Crystals of space group P4/mmm, with net spin moment per atom and formation energy

Calculated net spin moment per atom and formation energy are tabulated for 9 crystals of space group P4/mmm. Calculations were done with PBEsol in VASP. The mean atomic mass is not a calculated result. It follows from the formula. Calculations like these leave open whether all of the crystals can be made. Some of them are only known on paper.

```
crystal    net moment per atom (μB)  formation energy (eV/atom)  mean atomic mass (u)
La2ZrNiO6                       0.1                     -2.8555                    52
Sr2HfMnO6                       0.3                     -2.8918                    50
La2MnSiO6                       0.3                     -2.8615                    46
ScVZn2                          0.4                     -0.0686                    57
Co4Ni4CN                        0.8                      0.1626                    50
MnNi3Pt2                        1.0                     -0.0420                   104
Co2NiPt                         1.2                     -0.0570                    93
FeCo6Sb                         1.2                      0.0495                    66
FeCo7                           1.7                      0.0228                    59
```

A higher formation energy mostly goes with a larger net spin moment per atom here. The trend is not followed by Co4Ni4CN and Co2NiPt. The formation energy of Co4Ni4CN is higher (0.1626 eV/atom, against -0.0570 eV/atom for Co2NiPt), while the net spin moment per atom of Co4Ni4CN, at 0.8 μB, is smaller than the 1.2 μB of Co2NiPt.

Of all entries, FeCo7 has the largest net spin moment per atom (1.7 μB) and La2ZrNiO6 the smallest (0.1 μB). The mean net spin moment per atom is 0.2 μB for the 3 crystals that contain oxygen and 1.1 μB for all others.